**Computed minimum direct gap, electron affinity and ionisation energy of films with (110) faces**

The minimum direct gap, electron affinity and ionisation energy given here for 13 films with (110) faces were obtained by calculation, using PBEsol as implemented in SIESTA 5.4.2. The geometries were not relaxed with the method used for the values here, but with PBE.

| crystal | crystal structure | film | minimum direct gap (eV) | electron affinity (eV) | ionisation energy (eV) |
|---|---|---|---|---|---|
| TlAs(110) | zinc blende | 9.0 Å | 0.319 | 4.343 | 4.662 |
| Ba3ZnP2S(110) | P4/mmm | 13.2 Å | 0.601 | 2.217 | 2.818 |
| ScN(110) | rock salt | 9.6 Å | 0.731 | 2.767 | 3.171 |
| GaAs(110) | zinc blende | 6.1 Å | 0.927 | 4.681 | 5.027 |
| MgGeP2(110) | I-42d | 8.2 Å | 0.976 | 4.279 | 5.243 |
| ScAlN2(110) | P4/mmm | 8.7 Å | 1.289 | 2.347 | 3.636 |
| GaN(110) | zinc blende | 8.0 Å | 1.553 | 4.235 | 5.671 |
| GeSn(110) | zinc blende | 4.4 Å, H-capped | 1.794 | 3.367 | 4.900 |
| GaInN2(110) | I-42d | 3.4 Å | 1.940 | 4.013 | 5.541 |
| GaP(110) | zinc blende | 3.9 Å | 2.079 | 3.605 | 5.483 |
| NbBO4(110) | I4_1/amd | 6.7 Å | 2.690 | 5.112 | 7.716 |
| CsTlICl(110) | P4mm | 3.5 Å | 3.029 | 1.817 | 4.843 |
| Al2O3(110) | C2/m | 8.6 Å | 3.201 | 3.438 | 6.562 |

The minimum direct gap ranges from 0.319 eV for TlAs(110) to 3.201 eV for Al2O3(110). The minimum direct gap and the ionisation energy tend to go together in this table: a larger minimum direct gap usually comes with a higher ionisation energy. Compare CsTlICl(110) with GaN(110). Although CsTlICl(110) has the larger minimum direct gap (3.029 eV, against 1.553 eV for GaN(110)), its ionisation energy of 4.843 eV is lower than the 5.671 eV of GaN(110).